In this section we turn to 9 crystals that contain cadmium, whose formation energy, shear modulus and Poisson's ratio were calculated with SevenNet-0 using SevenNet 0.13.0 and are set out in the table below.

```
crystal                     formation energy (eV/atom)  shear modulus (GPa)  Poisson's ratio
Sc2Al3InCd3O12 (Cm)                              -2.36                   37            0.387
Mg2In2CdSiO8 (Cm)                                -2.04                   42            0.350
Mg2ZnCdO4 (R-3m)                                 -1.93                   58            0.332
RbCdBr3 (cubic perovskite)                       -1.32                   10            0.329
MgZn2CdSe4 (Cm)                                  -0.82                   18            0.339
Cd6TeSeS4 (P3m1)                                 -0.59                   13            0.367
Zn2CdHgS4 (P3m1)                                 -0.56                   20            0.343
MnCdSeS (Cm)                                     -0.55                   12            0.387
MgCdB4C4 (P2/m)                                  -0.04                   49            0.351
```

No clear connection between the formation energy and the Poisson's ratio can be made out in this table. A mean Poisson's ratio of 0.338 is found for the 3 crystals that contain zinc, and of 0.362 for the rest.